# Calculated surface energy, band gap, ionisation energy and mean nearest-neighbour distance for films with (110) faces

Here you find 16 films with (110) faces, each with its surface energy, band gap, ionisation energy and mean nearest-neighbour distance. These numbers come from r2SCAN calculations run in the unnamed code.

\begin{tabular}{lrrrrrr}
\hline
crystal & crystal structure & film & surface energy (J/m²) & band gap (eV) & ionisation energy (eV) & mean nearest-neighbour distance (Å) \\
\hline
TiO2(110) & C2/m & 10.6 Å & 0.8 & 3.190 & 7.61 & 1.8237 \\
LiF(110) & rock salt & 4.3 Å & 1.0 & 6.529 & 7.24 & 1.9386 \\
NiMoO4(110) & Cmcm & 4.7 Å & 0.7 & 1.344 & 7.17 & 1.8292 \\
LiCl(110) & rock salt & 14.3 Å & 0.4 & 5.944 & 7.04 & 2.4523 \\
TlPbI3(110) & Cmcm & 4.4 Å & 0.2 & 1.912 & 6.30 & 3.1697 \\
BeSe(110) & zinc blende & 14.6 Å & 0.6 & 2.879 & 6.22 & 2.2030 \\
AgGaS2(110) & I-42d & 6.0 Å & 0.5 & 2.381 & 6.19 & 2.2833 \\
HfO2(110) & P2\_1/c & 10.8 Å & 1.6 & 4.426 & 6.14 & 2.0318 \\
InAgSe2(110) & I-42d & 8.8 Å & 0.4 & 1.444 & 5.90 & 2.5651 \\
CuBSe2(110) & I-42d & 3.7 Å & 0.2 & 2.156 & 5.83 & 2.0555 \\
AlN(110) & zinc blende & 9.3 Å & 2.5 & 3.148 & 5.83 & 1.8409 \\
CdSiP2(110) & I-42d & 14.0 Å & 0.8 & 1.361 & 5.68 & 2.3072 \\
InP(110) & zinc blende & 12.6 Å & 0.7 & 1.436 & 5.42 & 2.5347 \\
PbSe(110) & rock salt & 8.6 Å & 0.3 & 1.399 & 4.81 & 2.8609 \\
InSb(110) & zinc blende & 14.1 Å & 0.4 & 0.795 & 4.74 & 2.8258 \\
Sc4InN5(110) & I4/mmm & 9.1 Å & 1.2 & 1.249 & 3.95 & 2.1974 \\
\hline
\end{tabular}

Crystals with a larger band gap mostly have a higher ionisation energy as well. This does not hold for AlN(110) and NiMoO4(110). The band gap of AlN(110) is larger (3.148 eV against 1.344 eV), but its ionisation energy of 5.83 eV is lower than the 7.17 eV of NiMoO4(110). NiMoO4(110) and CdSiP2(110) have nearly the same band gap (1.344 eV and 1.361 eV), but clearly different values of the ionisation energy: 7.17 eV and 5.68 eV.